**Table of densities of states near the Fermi level: crystals that contain silicon**

I ran PBEsol calculations in Quantum ESPRESSO for 20 crystals that contain silicon and collected their densities of states near the Fermi level in the table below. The mean atomic mass needs no calculation beyond the formula itself.

| crystal | structure | DOS within 0.2 eV of the Fermi level (states/eV per atom) | mean atomic mass (u) |
|---|---|---|---|
| Si5GeC4 | Cm | 0.103 | 26 |
| TiCrSiC | R3m | 0.963 | 35 |
| Sc2CoSiP4 | P-6m2 | 0.832 | 38 |
| TiVSi2 | Pmmm | 0.686 | 39 |
| CaNi2Si2 | I4/mmm | 0.581 | 43 |
| CoMoSi4 | P4/mmm | 0.226 | 45 |
| FeNi2Si | Heusler | 0.835 | 50 |
| VMo2Si5Ge | Cm | 0.345 | 51 |
| SiSnP2 | I-42d | 0.119 | 52 |
| Ti3PtSi4 | Pm | 0.635 | 56 |
| Ni6SiGe2 | P-6 | 0.417 | 58 |
| ZrRuSi2 | Pmc2_1 | 0.471 | 62 |
| MoSiGe | P4/mmm | 0.147 | 66 |
| PdSi | I-4m2 | 0.542 | 67 |
| TiIrRu2Si4 | Pm | 0.418 | 69 |
| Ru3Si2 | P-6m2 | 1.013 | 72 |
| Ni3PtSiGe3 | Pm | 0.302 | 77 |
| Si3Ge3Sn4 | Imm2 | 0.068 | 78 |
| LaRu3SiSb | P-6m2 | 0.827 | 99 |
| CoIr5Si2Ge | Pm | 0.778 | 128 |

There is no clear tendency linking mean atomic mass and density of states near the Fermi level among these entries. Similar mean atomic mass does not mean similar density of states near the Fermi level here: FeNi2Si (50 u, 0.835 states/eV per atom) and VMo2Si5Ge (51 u, 0.345 states/eV per atom).